## Maximum atomic spin moment and change in volume per atom for a set of point defects in crystals that contain silicon

The following 9 point defects in crystals that contain silicon are listed with their maximum atomic spin moment and change in volume per atom, as calculated with PBEsol in the program VASP.

| crystal | crystal structure | defect | max. spin moment of an atom (μB) | change in volume (%) |
|---|---|---|---|---|
| Si3N4 | P31c | Se-doped, cell of 28 atoms | 0.17 | 3.99 |
| Si2GeN4 | Cc | Sb-doped, cell of 28 atoms | 0.18 | 4.85 |
| SiO2 | I-4m2 | 20% Ag | 0.31 | 14.41 |
| TiSiGe2N4O2 | P1 | 12.5% C | 0.35 | 1.51 |
| SiGeSn2O8 | Immm | P-doped, cell of 24 atoms | 0.36 | 9.97 |
| HfSiSn2O8 | Cmmm | P-doped, cell of 24 atoms | 0.36 | 3.89 |
| Si | diamond | Co-doped, cell of 32 atoms | 0.46 | -1.29 |
| Co5Ru2Si2Ge2 | P3m1 | 6.67% Al | 1.32 | 1.04 |
| MgCuSi | P-62m | 11.1% Mn | 2.48 | -2.49 |

As a rule, a larger maximum atomic spin moment goes with a smaller change in volume per atom, though the pattern is not strict. One counterexample is SiO2 with 20% Ag, whose maximum atomic spin moment of 0.31 μB is larger than that of Se-doped Si3N4 (0.17 μB), although its change in volume per atom, 14.41 %, is larger than the 3.99 % of Se-doped Si3N4.